Calculated maximum atomic spin moment and ionisation energy of films that contain oxygen

Values: maximum atomic spin moment and ionisation energy of 9 films that contain oxygen, obtained from HSE06 calculations run in the unnamed plane-wave code. Before these calculations, the structures were relaxed using r2SCAN.

```
crystal          crystal structure    film  max. spin moment of an atom (μB)  ionisation energy (eV)
Ba2FeBiO6(110)               Fm-3m   8.7 Å                             4.136                   5.763
Sr2FeCuSO3(100)             P4/nmm   9.6 Å                             4.053                   3.660
Sr2FeO3(001)                  Immm  12.4 Å                             3.529                   2.391
TaCrO4(110)                 I4_1md   9.3 Å                             2.418                   8.091
Mg4NiO5(100)                  C2/m  17.1 Å                             1.728                   4.083
Ba3IrO6(010)                  C2/m   6.0 Å                             1.309                   4.399
CaVO3(100)                    Pnma   8.0 Å                             0.972                   5.361
VO2(110)                    rutile  12.8 Å                             0.900                   7.073
Nb2Cu3O8(010)                  P-1  14.4 Å                             0.760                   2.816
```

In this table, maximum atomic spin moment and ionisation energy show no clear relation. The ionisation energy ranges from 2.391 eV for Sr2FeO3(001) to 8.091 eV for TaCrO4(110).